The table below gives the density and volume per atom of 11 crystals that contain aluminium, which I calculated with PET-MAD-S 1.6 in UPET. Note on the table: the mean atomic mass is taken from the formula and is not a calculated quantity.

```
crystal              density (g/cm³)  mean atomic mass (u)  volume per atom (Å³)
AlIn5As6 (P3m1)                5.295                  87.6                 27.46
Al2SbAs (P3m1)                 3.973                  62.7                 26.19
AlGaInAs3 (C222_1)             4.905                  72.7                 24.62
Al2InAsP2 (Imm2)               3.687                  50.9                 22.95
Ti3AlGe2 (P6_3/mmc)            4.952                  52.6                 17.65
AlGaW6 (Pm-3)                 16.204                 150.0                 15.37
AlCuAg (R3m)                   7.457                  66.1                 14.73
Y3Sc3AlN7 (Cm)                 5.004                  37.6                 12.48
AlGa5In2N8 (P3m1)              6.071                  44.8                 12.26
TaNbAl2O8 (Cm)                 5.287                  38.0                 11.93
AlB3PN3 (Cm)                   2.790                  16.6                  9.85
```

As a rule, a higher mean atomic mass goes with a larger volume per atom in this table, with some exceptions. AlGaW6 and Al2SbAs go against this: AlGaW6 has the higher mean atomic mass of the two (150.0 u against 62.7 u), yet its volume per atom is smaller (15.37 Å³ against 26.19 Å³).